### Calculated volumes per atom for crystals that contain bismuth

For 13 crystals that contain bismuth, we calculated the volumes per atom with r2SCAN in VASP, and the results are listed in the table. Unlike the other columns, the mean atomic mass needs no calculation, since the formula alone fixes it.

```
crystal	volume per atom (Å³)	mean atomic mass (u)
KTi2BiO6 (Fm-3m)	11.834	44
BiSbO4 (P-4m2)	12.668	66
FeRuBi2O6 (Cm)	13.178	67
Be3AlBi2P (P-6m2)	20.025	72
Na2Bi2S3O (Imm2)	21.567	72
V2Fe2BiAs (P-4m2)	15.312	83
LuBi2BrO4 (P4/mmm)	17.161	92
In4BiAsP2 (R3m)	29.310	101
Nb12BiSb3 (Fm-3)	18.573	106
BiP (zinc blende)	33.893	120
InAgBi (Imm2)	25.105	144
Bi4Se3 (R-3m)	31.708	153
TaNbBi2 (Cm)	22.950	173
```

As a rule, the crystals with a higher mean atomic mass also have a larger volume per atom, though the rule is not strict. TaNbBi2 and BiP run against this: TaNbBi2 has the higher mean atomic mass (173 u against 120 u), yet its volume per atom is smaller (22.950 Å³ against 33.893 Å³). The largest volume per atom in the table belongs to BiP, at 33.893 Å³, and the smallest to KTi2BiO6, at 11.834 Å³. The mean volume per atom is 15.282 Å³ for the 5 crystals that contain oxygen and 24.610 Å³ for all the others.